Films with (10-10) faces: band gap, ionisation energy and mean nearest-neighbour distance

For 6 films with (10-10) faces I ran PBE calculations in SIESTA to get the band gap, ionisation energy and mean nearest-neighbour distance. The values are in the table.

```
crystal        crystal structure    film  band gap (eV)  ionisation energy (eV)  mean nearest-neighbour distance (Å)
PbSnS2(10-10)               R-3m   3.6 Å          0.538                   4.178                                2.642
AlP(10-10)              wurtzite   6.7 Å          1.852                   5.586                                2.331
MgTe(10-10)               P6_422  14.2 Å          1.610                   5.686                                2.806
CdS(10-10)              wurtzite  14.3 Å          1.524                   5.912                                2.529
HfSiO4(10-10)             P6_3mc   5.1 Å          4.590                   7.439                                1.710
YF3(10-10)                 P-3m1  17.0 Å          7.153                   8.729                                2.242
```

Crystals with a larger band gap mostly have a smaller mean nearest-neighbour distance, though not in every case. One exception is MgTe(10-10): its band gap is larger than that of PbSnS2(10-10) (1.610 eV against 0.538 eV), yet its mean nearest-neighbour distance is larger (2.806 Å against 2.642 Å). I get the smallest band gap for PbSnS2(10-10) (0.538 eV) and the largest band gap for YF3(10-10) (7.153 eV).